The table below lists the mean nearest-neighbour distance and surface energy of 8 films that contain zinc, as calculated with MACE-MPA-0+D3(BJ) in MACE.

| crystal | crystal structure | film | mean nearest-neighbour distance (Å) | surface energy (J/m²) |
|---|---|---|---|---|
| MgZnO2(10-10) | R-3m | 4.4 Å | 1.922 | 2.30 |
| ZnO(110) | rock salt | 6.1 Å | 2.046 | 1.79 |
| ZnSn2O5(001) | Cmcm | 10.3 Å | 1.997 | 1.68 |
| Mg5ZnO6(010) | Cmmm | 19.0 Å | 2.103 | 1.17 |
| Mg2ZnCd2S5(100) | Imm2 | 8.0 Å | 2.400 | 0.63 |
| Zn3Cd2Se2S3(11-20) | R3m | 6.0 Å | 2.367 | 0.55 |
| ZnTe(110) | zinc blende | 8.7 Å | 2.615 | 0.40 |
| ZnHg2SeS2(11-20) | P3m1 | 6.2 Å | 2.451 | 0.36 |

At the upper end of the range of mean nearest-neighbour distances stands ZnTe(110) with 2.615 Å, and at the lower end MgZnO2(10-10) with 1.922 Å. As a rule, those crystals whose mean nearest-neighbour distance is larger have a surface energy that is lower. Not every pair follows the trend. ZnO(110), whose mean nearest-neighbour distance is larger than that of ZnSn2O5(001) (2.046 Å versus 1.997 Å), has a surface energy of 1.79 J/m², which is higher than the 1.68 J/m² found for ZnSn2O5(001).